This page collects 14 single layers together with their mean nearest-neighbour distance, band gap and in-plane Young's modulus, which we calculated with r2SCAN+SOC using the unnamed code.

```
crystal	mean nearest-neighbour distance (Å)	band gap (eV)	in-plane Young's modulus (N/m)
Au2SO4	1.645	2.0	30
WO2	2.035	1.5	251
PtS2	2.390	2.0	91
WS2	2.409	1.7	148
GaInS2	2.435	2.3	71
TaS2	2.470	0.0	96
WSn3SeS7	2.486	0.0	67
TaSeS	2.513	0.0	105
NbSeS	2.520	0.0	91
GaInTe2	2.693	1.5	52
ZrSnSe4	2.696	0.0	53
WTe2	2.728	0.8	91
NbWTe4	2.746	0.0	71
ZrSnTe4	2.923	0.0	35
```

Crystals with a larger band gap mostly have a smaller mean nearest-neighbour distance, although the trend is not strict. The tendency does not hold for GaInTe2 and TaS2. Although the band gap of GaInTe2 is larger (1.5 eV against 0.0 eV), its mean nearest-neighbour distance is larger than that of TaS2 (2.693 Å against 2.470 Å). The same happens with WTe2 and WSn3SeS7: although the band gap of WTe2 is larger (0.8 eV compared with 0.0 eV), the mean nearest-neighbour distance of WTe2 is larger, at 2.728 Å against 2.486 Å for WSn3SeS7.